Volume per atom, formation energy, minimum direct gap and density of crystals that contain oxygen: calculated values

This table contains 7 crystals that contain oxygen. For each, the volume per atom, formation energy, minimum direct gap and density were calculated with optB88-vdW in SIESTA 5.4.2.

```
crystal             volume per atom (Å³)  formation energy (eV/atom)  minimum direct gap (eV)  density (g/cm³)
LuScI2O2 (P4mm)                   22.103                      −3.033                    2.637             6.33
Ba2HfTiO6 (P4mm)                  14.001                      −3.700                    2.464             7.08
NbInO4 (P-4m2)                    11.649                      −2.409                    2.147             6.46
PbO (P4/nmm)                      21.461                      −1.256                    2.081             8.63
Ca2ZnCdO4 (P4/mmm)                12.946                      −2.396                    0.958             5.16
LaTaN2O (Fmmm)                    13.355                      −2.377                    0.787             9.05
Cd2SnO4 (Pbam)                    13.315                      −1.524                    0.315             7.26
```

In the table, the minimum direct gap of LuScI2O2 (2.637 eV) is the largest, and that of Cd2SnO4 (0.315 eV) the smallest. Across the table, the formation energy mostly decreases as the minimum direct gap increases. PbO and LaTaN2O depart from this tendency. The minimum direct gap of PbO is larger (2.081 eV against 0.787 eV), but its formation energy is higher (−1.256 eV/atom against −2.377 eV/atom).